Transverse speed of sound and refractive index of crystals that contain scandium

The following table gives calculated values for the transverse speed of sound and refractive index of 11 crystals that contain scandium. All values come from PBEsol calculations performed in VASP.

```
crystal            transverse speed of sound (km/s)  long-wavelength refractive index
Sc2AlGaO6 (P-6m2)                             4.642                             2.073
Sc2GaInO6 (Cm)                                3.042                             2.146
YScTa2O8 (P2)                                 2.641                             2.216
CuScO2 (P6_3/mmc)                             3.161                             2.459
Sc3GaN4 (P-43m)                               3.377                             2.589
ScAl2InN4 (P2/m)                              5.137                             2.763
Sc2CuAgS4 (I-42m)                             1.621                             2.787
ScGaInN3 (P3m1)                               3.950                             3.067
Sc3Ga2InN6 (P3m1)                             4.297                             3.094
ScAlGa2S6 (R3)                                2.878                             3.098
ScInN2 (C2/m)                                 4.191                             3.099
```

No clear relation between the transverse speed of sound and the refractive index appears in this table. A mean transverse speed of sound of 4.190 km/s is found for the 5 entries that contain nitrogen, against 2.998 km/s for the rest of the table. The transverse speed of sound is highest for ScAl2InN4, with 5.137 km/s, and lowest for Sc2CuAgS4, with 1.621 km/s.